Using r2SCAN as implemented in GPAW 26.7.0, we computed the band gap and maximum atomic spin moment of 6 crystals that contain sodium. The table below summarizes these values. No calculation is needed for the mean atomic mass, which follows from the formula of each crystal.

| crystal | structure | band gap (eV) | mean atomic mass (u) | max. spin moment of an atom (μB) |
|---|---|---|---|---|
| Na2IrO3 | C2/m | 0.000 | 48 | 0.61 |
| Rb2NaCoF6 | Fm-3m | 0.000 | 37 | 3.20 |
| NaMoF6 | Fm-3m | 0.000 | 29 | 0.88 |
| Na3Ti2CoO6 | C2/m | 0.741 | 27 | 2.11 |
| NaSc2FeO6 | R-3 | 1.416 | 26 | 2.60 |
| Na2CrNiF7 | Imma | 2.999 | 26 | 2.77 |

There is a broad tendency for the mean atomic mass to be lower in crystals whose band gap is larger.